Calculated values of bulk modulus, volume per atom and elastic constant C44 for crystals of space group I4_1md

I computed the bulk modulus, volume per atom and elastic constant C44 of 10 crystals of space group I4_1md at the PET-OMat-S level with UPET 0.3.1, and the table below summarizes the values. The column with the mean atomic mass is determined by the formula of each crystal rather than by the calculations.

| crystal | bulk modulus (GPa) | volume per atom (Å³) | mean atomic mass (u) | C44 (GPa) |
|---|---|---|---|---|
| NbVO4 | 194 | 11.6 | 34.64 | 61.4 |
| VMnN | 108 | 10.6 | 39.96 | 63.2 |
| TiNbCN | 269 | 10.6 | 41.70 | 142.7 |
| HfVO4 | 210 | 11.5 | 48.90 | 106.1 |
| NbN | 312 | 11.1 | 53.46 | 189.6 |
| NbP | 180 | 16.2 | 61.94 | 110.1 |
| HfNbCN | 257 | 11.7 | 74.35 | 122.7 |
| TiWN | 230 | 12.3 | 81.90 | 67.6 |
| TaP | 206 | 15.9 | 105.96 | 117.0 |
| LaInAs | 43 | 28.5 | 109.55 | 15.7 |

- As a rule, though with some exceptions, I find a higher elastic constant C44 for crystals whose bulk modulus is higher.
- This does not hold for TiWN and NbP. Although the bulk modulus of TiWN is higher (230 GPa compared with 180 GPa), its elastic constant C44 of 67.6 GPa is lower than the 110.1 GPa of NbP.
- The elastic constant C44 ranges from 15.7 GPa for LaInAs to 189.6 GPa for NbN.